# Change in volume per atom and distance to the site's neighbours of point defects in crystals that contain iron

The values of change in volume per atom and distance to the site's neighbours shown here for 12 point defects in crystals that contain iron were obtained from calculations with PET-OMAD-S, run in UPET 0.3.1.

```
crystal     crystal structure                                               defect  change in volume (%)  mean distance to neighbours (Å)
BaFe2As2               I4/mmm                            P-doped, cell of 25 atoms                -0.765                             2.17
CaFe2As2               I4/mmm                                               25% Ru                 3.226                             2.37
Fe                       Cmcm  12.5% Co, +1.5% biaxial strain in the (10-10) plane                -0.062                             2.43
BaAl9Fe2               P6/mmm                                             16.7% Cu                 0.524                             2.52
FeTe2                    Pnnm                                               25% Co                 0.409                             2.56
LiFeP                  P4/nmm                                               25% Cu                -4.189                             2.66
Nb4FeSi                P4/mcc                           Ga-doped, cell of 24 atoms                 0.579                             2.67
HfFe2MoSb2                R3m                            Y-doped, cell of 24 atoms                 1.540                             2.88
Zr2V3Fe                  R-3m                                               25% Sc                -0.254                             3.00
ZrFePdSi2               I-4m2                            W-doped, cell of 25 atoms                -1.757                             3.00
Sc6FeSb2                P-62m                           Pb-doped, cell of 27 atoms                 0.589                             3.03
BaFe2AsP                 I4mm                           Cs-doped, cell of 25 atoms                 2.252                             3.65
```

In distance to the site's neighbours, the table spans from P-doped BaFe2As2, at 2.17 Å, up to Cs-doped BaFe2AsP, at 3.65 Å. Within this set, there is no evident tendency linking distance to the site's neighbours with change in volume per atom. For LiFeP with 25% Cu and Ga-doped Nb4FeSi, the distance to the site's neighbours is nearly equal (2.66 Å against 2.67 Å), whereas the change in volume per atom differs markedly (-4.189 % against 0.579 %).